### Calculated formation energy, density and mean nearest-neighbour distance for crystals that contain boron

The rows hold 19 crystals that contain boron. Their formation energy, density and mean nearest-neighbour distance are calculated values, obtained with PET-OMat-S in UPET 0.3.1. The mean atomic mass was not computed. It is read off the chemical formula.

```
crystal              mean atomic mass (u)  formation energy (eV/atom)  density (g/cm³)  mean nearest-neighbour distance (Å)
CaZrPt6B (P4mm)                       146                     -0.8465           14.852                                 2.52
YAg3B (Pm-3m)                          85                      0.1065            7.809                                 2.43
Nb2BS (P6_3/mmc)                       57                     -0.8582            6.615                                 2.36
Al4B4Sb5As3 (P3m1)                     62                      0.1664            4.695                                 2.35
Mg2CoIr5B2 (P4/mbm)                   109                     -0.3734           13.982                                 2.30
NbFeB (P-62m)                          53                     -0.5359            7.931                                 2.28
FeCoPt2B2 (Fmm2)                       88                     -0.0322           13.301                                 2.26
InBAs2 (P3m1)                          69                      0.2642            5.450                                 2.25
Ta5NbB4 (P4/m)                        104                     -0.6568           13.556                                 2.24
Al2B2SbP3 (Fmm2)                       36                     -0.0821            3.409                                 2.16
MnFe7B4 (Cmm2)                         41                     -0.3081            7.475                                 2.15
GaB5As3P3 (P3m1)                       37                     -0.0931            4.343                                 2.05
Co3AlB (Pm-3m)                         43                     -0.2681            6.691                                 2.04
Fe6NiPtB8 (C2)                         42                     -0.2682            8.368                                 1.98
Fe2MoB4 (Immm)                         36                     -0.3925            7.176                                 1.94
MoB2 (R-3m)                            39                     -0.4423            7.076                                 1.93
AlIn2BN4 (Cm)                          40                     -0.2582            5.697                                 1.80
Al2B3N5 (C2)                           16                     -1.0945            3.391                                 1.65
Sc2AlB5N8 (Cm)                         18                     -1.0011            3.272                                 1.57
```

No crystal in the table exceeds CaZrPt6B in mean nearest-neighbour distance, at 2.52 Å. None falls below Sc2AlB5N8, at 1.57 Å. Mean nearest-neighbour distance and mean atomic mass go together, as a rule. A larger mean nearest-neighbour distance mostly comes with a higher mean atomic mass.

Nb2BS and Ta5NbB4 go against this. Nb2BS has the larger mean nearest-neighbour distance (2.36 Å against 2.24 Å) but the lower mean atomic mass (57 u against 104 u). Here too the tendency fails. The mean nearest-neighbour distance of Al2B2SbP3 (2.16 Å) is larger than that of Fe6NiPtB8 (1.98 Å), but the mean atomic mass of Al2B2SbP3 (36 u) is lower than that of Fe6NiPtB8 (42 u). Compare Mg2CoIr5B2 (mean nearest-neighbour distance 2.30 Å, mean atomic mass 109 u) with NbFeB (mean nearest-neighbour distance 2.28 Å, mean atomic mass 53 u). The mean nearest-neighbour distance is nearly equal, the mean atomic mass is not.

A calculation like this says nothing about synthesis. Some of these crystals exist only on paper.